Calculations with r2SCAN in VASP provide the band gaps of the 12 crystals that contain cadmium gathered in the table below. All structures had first been relaxed with PBEsol, and the present calculations were carried out on these relaxed structures. Unlike the other columns, the mean atomic mass requires no calculation of this kind, since it is fixed by the formula alone.

| crystal | structure | band gap (eV) | mean atomic mass (u) |
|---|---|---|---|
| CdHg3Te3Se | Pmm2 | 0.000 | 147.0 |
| Cd3SbP | Cmme | 0.000 | 98.0 |
| Sr2CdPdO4 | P4/mmm | 0.000 | 57.3 |
| Sr2CdPt2 | Immm | 0.000 | 135.6 |
| SrCd2Sb2 | P-3m1 | 0.372 | 111.2 |
| CdAs2 | I4_122 | 0.684 | 87.4 |
| ZnCd2Te2S | P3m1 | 0.739 | 96.2 |
| Cd4Te2SeS | Amm2 | 0.944 | 102.0 |
| Cd2SiO4 | spinel | 1.803 | 45.3 |
| CdCN2 | R-3m | 2.796 | 38.1 |
| Be4CdSe5 | I-4m2 | 2.845 | 54.3 |
| LiCdPO4 | Pnma | 4.036 | 30.6 |

Averaged over the 3 crystals that contain strontium, the band gap comes to 0.124 eV, compared with 1.539 eV for the remainder. The mean atomic mass and the band gap tend to run in opposite directions: where the mean atomic mass is higher, the band gap is mostly smaller. Compare Cd4Te2SeS and Sr2CdPdO4. Although the mean atomic mass of Cd4Te2SeS is higher (102.0 u against 57.3 u), its band gap (0.944 eV) is larger than the 0.000 eV of Sr2CdPdO4.